**Density of states near the Fermi level, distance to the site's neighbours, maximum atomic spin moment and change in volume per atom computed for cobalt-doped crystals**

The table below lists the density of states near the Fermi level, distance to the site's neighbours, maximum atomic spin moment and change in volume per atom of 11 cobalt-doped crystals, calculated with PBEsol in the unnamed code.

```
crystal    crystal structure                                                             defect  DOS within 0.4 eV of the Fermi level (states/eV per atom)  mean distance to neighbours (Å)  max. spin moment of an atom (μB)  change in volume (%)
FeRuBi2O6                 R3                                         Co-doped, cell of 40 atoms                                                        0.6                            1.979                               3.3                -1.847
TiFeO3                   R-3                                         Co-doped, cell of 40 atoms                                                        0.4                            2.072                               3.3                -0.104
TiFe2BiO6                 R3                                         Co-doped, cell of 40 atoms                                                        0.5                            2.118                               3.5                -0.281
MnPt5P                P4/mmm                                         Co-doped, cell of 28 atoms                                                        0.5                            2.269                               3.9                -1.278
CuPd               CsCl type                                         Co-doped, cell of 32 atoms                                                        0.9                            2.517                               2.0                -0.721
Ni5Pd                   C2/m                                         Co-doped, cell of 36 atoms                                                        1.5                            2.521                               1.9                 0.034
GaFe3               P6_3/mmc                                         Co-doped, cell of 24 atoms                                                        0.8                            2.527                               2.3                 0.053
ThRu2               I4_1/amd  Co-doped, +1% biaxial strain in the (001) plane, cell of 24 atoms                                                        1.1                            2.614                               0.7                -0.832
AlCu3Pt4              I4/mmm                                         Co-doped, cell of 32 atoms                                                        0.5                            2.628                               1.5                -0.824
PtMo3                  Pm-3n                                         Co-doped, cell of 32 atoms                                                        1.0                            2.712                               0.9                -0.868
FeSb2                 I4/mcm                                         Co-doped, cell of 24 atoms                                                        0.8                            2.748                               1.4                -0.167
```

Reading down the density of states near the Fermi level column, the highest value is that of Co-doped Ni5Pd, 1.5 states/eV per atom, and the lowest value is that of Co-doped TiFeO3, 0.4 states/eV per atom. The density of states near the Fermi level and the maximum atomic spin moment tend to run in opposite directions: where the density of states near the Fermi level is higher, the maximum atomic spin moment is usually smaller. Compare Co-doped GaFe3 and Co-doped AlCu3Pt4: the density of states near the Fermi level is 0.8 states/eV per atom for Co-doped GaFe3 and 0.5 states/eV per atom for Co-doped AlCu3Pt4, so Co-doped GaFe3 has the higher density of states near the Fermi level. Its maximum atomic spin moment, however, is larger: 2.3 μB against 1.5 μB. Another counterexample follows from the values for Co-doped MnPt5P and Co-doped TiFeO3. The density of states near the Fermi level is 0.5 states/eV per atom for Co-doped MnPt5P and 0.4 states/eV per atom for Co-doped TiFeO3, and the maximum atomic spin moment is 3.9 μB for Co-doped MnPt5P and 3.3 μB for Co-doped TiFeO3, so Co-doped MnPt5P has the higher density of states near the Fermi level but its maximum atomic spin moment is larger. The 3 crystals that contain oxygen have a mean density of states near the Fermi level of 0.5 states/eV per atom. The others have a mean of 0.9 states/eV per atom.